The table below lists the density, mean nearest-neighbour distance and band gap of 11 crystals of space group Pnnm, as calculated with r2SCAN in VASP.

```
crystal  density (g/cm³)  mean nearest-neighbour distance (Å)  band gap (eV)
CaI2               3.883                                 3.13          3.984
Cs2O               4.730                                 2.84          1.339
RuBi2             11.912                                 2.73          0.000
PtSe2              9.301                                 2.53          0.000
PdSe2              7.035                                 2.46          0.000
RuAs2              8.229                                 2.46          0.586
NiSe2              6.717                                 2.44          0.000
Pd2Si              8.897                                 2.43          0.000
FeSe2              7.196                                 2.36          0.759
OsS2               9.034                                 2.32          0.331
GaHO2              5.532                                 1.40          4.193
```

In general, a larger band gap goes together with a lower density in this set, although the relation is not strict. One departure from this pattern concerns RuAs2 and NiSe2. The band gap of RuAs2 is larger (0.586 eV against 0.000 eV), while its density is higher (8.229 g/cm³ against 6.717 g/cm³). Another case of this kind concerns OsS2 and PdSe2. The band gap of OsS2 is larger, at 0.331 eV as opposed to 0.000 eV, while its density is higher, with 9.034 g/cm³ for OsS2 and 7.035 g/cm³ for PdSe2.